### Calculated work function and density of states near the Fermi level for films that contain lithium

Here we have 8 films that contain lithium, and the table gives their work function and density of states near the Fermi level as we calculate them with r2SCAN+rVV10 in VASP. We take the crystal structures as relaxed beforehand with PBEsol, and compute everything here on top of them.

\begin{tabular}{lrrrr}
\hline
crystal & crystal structure & film & work function (eV) & DOS within 0.2 eV of the Fermi level (states/eV per atom) \\
\hline
LiSc(110) & P4/mmm & 12.5 Å & 3.16 & 1.216 \\
LiLa2(10-10) & – & 10 Å, Li at the surface & 3.29 & 1.159 \\
LiScAg2(110) & – & 10 Å, Li at the surface & 3.39 & 0.469 \\
LiMgGa4Ir2(110) & – & 8 Å, Mg at the surface & 3.96 & 0.428 \\
LiGa2Ir(110) & – & 8 Å, Li at the surface & 4.17 & 0.380 \\
LiGa4CdIr2(110) & – & 8 Å, Cd at the surface & 4.25 & 0.402 \\
Li2Pt3B(001) & P4\_332 & 10.1 Å & 4.39 & 0.248 \\
LiGa4AgIr2(110) & – & 8 Å, Ag at the surface & 4.69 & 0.422 \\
\hline
\end{tabular}

The table shows a clear tendency. Crystals whose density of states near the Fermi level is higher mostly have a work function that is smaller. Not every pair follows it. LiGa4AgIr2(110) has a density of states near the Fermi level of 0.422 states/eV per atom and LiGa2Ir(110) one of 0.380 states/eV per atom, but the work function of LiGa4AgIr2(110) is 4.69 eV, which is larger than the 4.17 eV of LiGa2Ir(110).